For 7 crystals of space group Cm that contain carbon we calculated the volume per atom and lattice parameter c with PET-MAD-S 1.6+D3(BJ) in UPET, and the table collects those values. You get the mean atomic mass straight from the formula, so it isn't a calculated result.

| crystal | volume per atom (Å³) | mean atomic mass (u) | c (Å) |
|---|---|---|---|
| Li6La2SeC2S | 14.92 | 37.9 | 6.83 |
| Si3GeSnC3 | 13.66 | 39.0 | 5.76 |
| Hf2TiSi3C6 | 12.47 | 46.8 | 5.74 |
| HfTi2Si3C6 | 12.00 | 35.9 | 5.66 |
| SiGe3C4 | 11.41 | 36.8 | 5.51 |
| GeSiC2 | 11.02 | 31.2 | 5.45 |
| Si3GeC4 | 10.63 | 25.6 | 5.38 |

For lattice parameter c, the two ends are Li6La2SeC2S at 6.83 Å and Si3GeC4 at 5.38 Å. The ranking is identical for volume per atom and lattice parameter c: every crystal sits in the same place in both. Take the 4 crystals that contain germanium. Their mean lattice parameter c is 5.53 Å. For the remaining crystals it's 6.08 Å.